Calculated volume per atom, density and formation energy of crystals that contain germanium

The volume per atom, density and formation energy shown below were not measured but calculated, with MACE-MPA-0 in MACE 0.3.16, for 8 crystals that contain germanium. We should keep in mind that the mean atomic mass is fixed by the formula and is therefore not a calculated result. These results do not tell us whether all of the crystals can really be made. Some of them have so far appeared only in calculations.

| crystal | structure | volume per atom (Å³) | density (g/cm³) | formation energy (eV/atom) | mean atomic mass (u) |
|---|---|---|---|---|---|
| Ir4SiGe | P-6m2 | 14.22 | 16.92 | -0.14 | 145 |
| CdCoNiGe | P4mm | 13.77 | 9.13 | -0.07 | 76 |
| ZnGeO3 | R-3 | 10.33 | 5.98 | -1.70 | 37 |
| Zr6NbGeO16 | C2 | 11.47 | 5.85 | -3.22 | 40 |
| ZrTiSi2Ge2 | F222 | 16.12 | 5.85 | -0.47 | 57 |
| GeCO4 | P4/nbm | 8.16 | 5.04 | -0.91 | 25 |
| Si4Ge5Sn | Imm2 | 22.97 | 4.30 | 0.05 | 59 |
| MgGeSeC | R3m | 20.26 | 3.85 | 0.27 | 47 |

The formation energy and the volume per atom generally go up together here: where the formation energy is higher, the volume per atom is usually larger too. An exception can be found in CdCoNiGe and ZrTiSi2Ge2. With -0.07 eV/atom, CdCoNiGe has a higher formation energy than ZrTiSi2Ge2 with -0.47 eV/atom, yet its volume per atom (13.77 Å³) is smaller than the volume per atom of ZrTiSi2Ge2 (16.12 Å³).